Calculations with GPAW 26.7.0 at the PBEsol level have now been completed for 6 crystals of space group P4mm that contain silicon, and the table gives their formation energy, mean nearest-neighbour distance and density.

```
crystal      formation energy (eV/atom)  mean nearest-neighbour distance (Å)  density (g/cm³)
CoNi3Si2Ge2                      -0.386                               2.3536            7.560
VWSi3Ge                          -0.379                               2.5485            8.077
CaAl2Si2                         -0.141                               2.6150            2.134
CaGa2Si2                         -0.081                               2.6367            3.333
CaIn2Si2                          0.044                               2.7743            4.000
CaTl2Si2                          0.235                               2.8271            5.900
```

For formation energy, the range runs from -0.386 eV/atom for CoNi3Si2Ge2 up to 0.235 eV/atom for CaTl2Si2. Every crystal holds the same rank in formation energy as in mean nearest-neighbour distance. Along CaAl2Si2 -0.141 eV/atom, CaGa2Si2 -0.081 eV/atom, CaIn2Si2 0.044 eV/atom, CaTl2Si2 0.235 eV/atom, one element is replaced by the next one down its group, and the formation energy goes up at each step.